Crystals of three elements, calculated volume per atom and density

Calculations with LDA in CP2K 2026.2 gave the volume per atom and density shown here. The set covers 11 crystals of three elements. The mean atomic mass is not a calculated result. It follows from the formula. With LDA, calculated volumes tend to be a little smaller than measured. The densities are then a little too high.

```
crystal,structure,volume per atom (Å³),density (g/cm³),mean atomic mass (u)
Sn4SeS3,Pm-3m,23.802,5.668,81.2
MgSnP2,R3m,24.341,3.496,51.2
TiGe2O6,C222,16.948,3.147,32.1
Y2Sc5N7,R-3m,11.735,5.060,35.8
Sc4GeC2,R3m,17.644,3.717,39.5
AlGa3P4,Cm,19.788,3.777,45.0
Al2BiP,R3m,24.956,4.889,73.5
SiGe5Sn2,R3m,24.239,5.383,78.6
Cd4Te3S,Cm,31.091,5.772,108.1
SnSO,P2_13,15.308,6.030,55.6
Al3NO3,R-3m,8.868,3.824,20.4
```

A larger volume per atom usually goes with a higher mean atomic mass in this table. MgSnP2 goes against this. Its volume per atom is larger than that of Sn4SeS3 (24.341 Å³ against 23.802 Å³). Yet its mean atomic mass is lower (51.2 u against 81.2 u).